The table below collects the density of states near the Fermi level and work function of 9 films that contain indium, all of which were calculated at the PBEsol level with GPAW.

| crystal | crystal structure | film | DOS within 0.2 eV of the Fermi level (states/eV per atom) | work function (eV) |
|---|---|---|---|---|
| LiIn(110) | CsCl type | 14.2 Å | 0.3 | 3.509 |
| In4Au(001) | Ccce | 12.8 Å | 0.5 | 3.985 |
| InAgBi(100) | Imm2 | 4.8 Å | 0.3 | 3.990 |
| MgIn(110) | – | 9 Å, In at the surface | 0.5 | 4.005 |
| Al5In2Cu7(11-20) | – | 10 Å, In at the surface | 0.4 | 4.223 |
| InAuPdSn(11-20) | P3m1 | 6.3 Å | 0.5 | 4.474 |
| ScIn2S3(001) | – | 8 Å, In at the surface | 0.9 | 4.491 |
| GaIn2Te3(110) | – | 13 Å, Ga at the surface | 0.5 | 4.532 |
| InAs(110) | rock salt | 16.0 Å | 0.6 | 4.641 |

LiIn(110) has the smallest work function in the table, 3.509 eV, whereas that of InAs(110), 4.641 eV, is the largest. The data suggest that the work function is generally larger in crystals whose density of states near the Fermi level is higher. A counterexample is provided by In4Au(001), whose density of states near the Fermi level is higher than that of Al5In2Cu7(11-20) (0.5 states/eV per atom against 0.4 states/eV per atom) while its work function is smaller (3.985 eV against 4.223 eV).